Density and mean nearest-neighbour distance of crystals that contain mercury

Below are 18 crystals that contain mercury with their density and mean nearest-neighbour distance. The values come from LDA calculations run in GPAW. The mean atomic mass is taken from the formula of each crystal. It is not a result of the calculations.

| crystal | structure | density (g/cm³) | mean atomic mass (u) | mean nearest-neighbour distance (Å) |
|---|---|---|---|---|
| Cd3HgTe3S | Ima2 | 6.5 | 119 | 2.62 |
| Cd3HgTe3S | Imm2 | 6.5 | 119 | 2.62 |
| ZnHg4Te5 | Imm2 | 7.9 | 151 | 2.71 |
| HgZnTe2 | P3m1 | 7.3 | 130 | 2.64 |
| HgZnTe2 | R3m | 7.2 | 130 | 2.64 |
| ZnHg2S3 | P3m1 | 6.9 | 94 | 2.40 |
| Hg2TeSe | R3m | 8.2 | 152 | 2.67 |
| Hg3Bi | Fm-3m | 14.0 | 203 | 3.15 |
| CdHgSeS | P3m1 | 6.8 | 106 | 2.54 |
| HgPbTeSe | P3m1 | 7.4 | 154 | 2.77 |
| ZnHgO2 | R3m | 9.1 | 74 | 1.97 |
| Cd3HgTe3S | R3m | 6.5 | 119 | 2.62 |
| CaHg | CsCl type | 8.1 | 120 | 3.18 |
| MnHg2Te3 | Cm | 7.5 | 140 | 2.69 |
| Ga2HgTe4 | I-4 | 6.7 | 121 | 2.63 |
| AlCuHg2Se4 | I-4 | 7.0 | 101 | 2.43 |
| MgHgTeSe | R3m | 6.1 | 108 | 2.65 |
| Hg2SnSe4 | I-4 | 7.5 | 119 | 2.57 |

The mean nearest-neighbour distance ranges from 1.97 Å for ZnHgO2 to 3.18 Å for CaHg. In most pairs of crystals, the one with the larger mean nearest-neighbour distance also has the higher mean atomic mass.

CaHg and Hg2TeSe go against this. Although CaHg has the larger mean nearest-neighbour distance of the two (3.18 Å and 2.67 Å), its mean atomic mass of 120 u is lower than the 152 u of Hg2TeSe. Hg3Bi and CaHg have nearly the same mean nearest-neighbour distance, 3.15 Å and 3.18 Å, but clearly different mean atomic masses: 203 u and 120 u.